Density, lattice parameter a, formation energy and elastic constant C12 for crystals with the rock-salt structure

Here we collect 7 crystals with the rock-salt structure. For each one the table gives the density, lattice parameter a, formation energy and elastic constant C12, calculated with MACE-MPA-0 using MACE 0.3.16.

| crystal | density (g/cm³) | a (Å) | formation energy (eV/atom) | C12 (GPa) |
|---|---|---|---|---|
| CuO | 6.996 | 4.2269 | -0.55 | 174 |
| ZrC | 6.483 | 4.7292 | -0.88 | 152 |
| LaN | 6.819 | 5.3009 | -1.38 | 89 |
| AsS | 4.636 | 5.3515 | 0.22 | 23 |
| LaP | 5.077 | 6.0574 | -1.59 | 28 |
| LaAs | 5.950 | 6.2031 | -1.57 | 20 |
| LaSb | 6.123 | 6.5636 | -1.28 | 15 |

- Crystals with a larger lattice parameter a tend to have a lower elastic constant C12, though not in every case.
- Compare LaP with AsS: LaP has a larger lattice parameter a (6.0574 Å versus 5.3515 Å), and still its elastic constant C12 of 28 GPa is higher than the 23 GPa of AsS.
- Among these crystals, CuO has the highest elastic constant C12 (174 GPa) and LaSb the lowest (15 GPa).
- In the series LaN 89 GPa, LaP 28 GPa, LaAs 20 GPa, LaSb 15 GPa, only one element changes, moving down a group, and the elastic constant C12 decreases every time.
- The lattice parameter a of LaN (5.3009 Å) is very close to that of AsS (5.3515 Å). Their elastic constant C12, 89 GPa and 23 GPa, is clearly different.